### Computed density and mean nearest-neighbour distance of crystals of space group R3m

We calculated the density and mean nearest-neighbour distance of 12 crystals of space group R3m. The method was PET-MAD-S 1.6, and the program was UPET. The results fill the table below. The mean atomic mass is not a calculated result. It follows directly from each formula.

| crystal | density (g/cm³) | mean nearest-neighbour distance (Å) | mean atomic mass (u) |
|---|---|---|---|
| GaB4P2N3 | 3.836 | 1.6724 | 22 |
| AlInAsP | 4.234 | 2.4751 | 62 |
| ZnAlAsSe | 4.477 | 2.4325 | 62 |
| Ti3VC2N2 | 5.323 | 2.0997 | 31 |
| ZrGe2SnO6 | 5.336 | 1.9855 | 45 |
| Ge2C3 | 5.399 | 1.8001 | 36 |
| AlIn4As2N3 | 6.013 | 2.2149 | 68 |
| CdSnBiSb | 6.348 | 2.8314 | 140 |
| CsKPt4Se6 | 7.157 | 2.6328 | 119 |
| Hg5Se2S3 | 7.574 | 2.5997 | 126 |
| BaZnGaPt | 7.930 | 2.7484 | 117 |
| HfVSiN | 8.554 | 2.2306 | 68 |

At the top for mean nearest-neighbour distance stands CdSnBiSb, with 2.8314 Å. At the bottom stands GaB4P2N3, with 1.6724 Å. Crystals with a higher mean atomic mass mostly have a larger mean nearest-neighbour distance as well. The rule is not strict, though. The tendency does not hold for AlIn4As2N3 and AlInAsP. With 68 u against 62 u, AlIn4As2N3 has the higher mean atomic mass, but with 2.2149 Å against 2.4751 Å, its mean nearest-neighbour distance is smaller.